Volumes per atom of crystals of space group Pmm2 from calculation

Calculations with PBE in GPAW supplied the volumes per atom shown here for 9 crystals of space group Pmm2. Values of mean atomic mass follow from the formula alone. Volumes from PBE are usually slightly larger than measured ones, which makes densities slightly too low.

| crystal | volume per atom (Å³) | mean atomic mass (u) |
|---|---|---|
| SnPbSeS | 28.1 | 109.2 |
| In4SbAsN2 | 23.2 | 85.5 |
| Ta3Si5Ge8 | 22.6 | 79.0 |
| AlInSbP | 27.8 | 73.6 |
| ZrSiSnC | 18.7 | 62.5 |
| YAgSO | 19.0 | 61.2 |
| HfTi2NbSi4 | 15.8 | 59.9 |
| TiVCu2 | 13.6 | 56.5 |
| GaAlP2 | 21.1 | 39.7 |

Across the table, mean atomic mass mostly increases along with volume per atom, so a larger volume per atom tends to mean a higher mean atomic mass. GaAlP2 and ZrSiSnC run against this tendency: GaAlP2 has the larger volume per atom of the two (21.1 Å³ against 18.7 Å³), yet its mean atomic mass is lower (39.7 u against 62.5 u). At 28.1 Å³, the volume per atom of SnPbSeS is the largest listed. TiVCu2 sits at the other end with 13.6 Å³.